The values below are maximum gap near the Fermi level and change in volume per atom of 9 point defects in crystals that contain zinc, computed with PBEsol as implemented in VASP.

```json
[
  {"crystal": "Zn2Be3Cd2Te7", "crystal structure": "R3m", "defect": "4.76% As", "max. gap near the Fermi level (eV)": 1.275, "change in volume (%)": -1.49},
  {"crystal": "ZnSe2", "crystal structure": "Pa-3", "defect": "As-doped, cell of 24 atoms", "max. gap near the Fermi level (eV)": 0.540, "change in volume (%)": -0.38},
  {"crystal": "Mg2ZnCdO4", "crystal structure": "Amm2", "defect": "Al-doped, cell of 32 atoms", "max. gap near the Fermi level (eV)": 1.326, "change in volume (%)": -0.28},
  {"crystal": "MgZnHg2S4", "crystal structure": "Pmm2", "defect": "12.5% As", "max. gap near the Fermi level (eV)": 0.327, "change in volume (%)": 1.10},
  {"crystal": "Zn2CdHgTe2Se2", "crystal structure": "Pm", "defect": "25% Sb", "max. gap near the Fermi level (eV)": 0.207, "change in volume (%)": 1.31},
  {"crystal": "MgZn2O3", "crystal structure": "P3m1", "defect": "Ag-doped, cell of 36 atoms", "max. gap near the Fermi level (eV)": 1.014, "change in volume (%)": 1.49},
  {"crystal": "MgZn3Se2S2", "crystal structure": "P3m1", "defect": "Cd-doped, cell of 32 atoms", "max. gap near the Fermi level (eV)": 1.331, "change in volume (%)": 1.58},
  {"crystal": "ZnO", "crystal structure": "wurtzite", "defect": "F-doped, cell of 36 atoms", "max. gap near the Fermi level (eV)": 0.609, "change in volume (%)": 1.66},
  {"crystal": "Zn4SeS3", "crystal structure": "Pm", "defect": "25% In", "max. gap near the Fermi level (eV)": 0.553, "change in volume (%)": 9.82}
]
```

The largest change in volume per atom in the table belongs to Zn4SeS3 with 25% In (9.82 %), the smallest to Zn2Be3Cd2Te7 with 4.76% As (−1.49 %). Across the table, knowing the change in volume per atom of a crystal says little about its maximum gap near the Fermi level. The 3 crystals that contain sulfur have a mean change in volume per atom of 4.17 %, the others a mean of 0.39 %.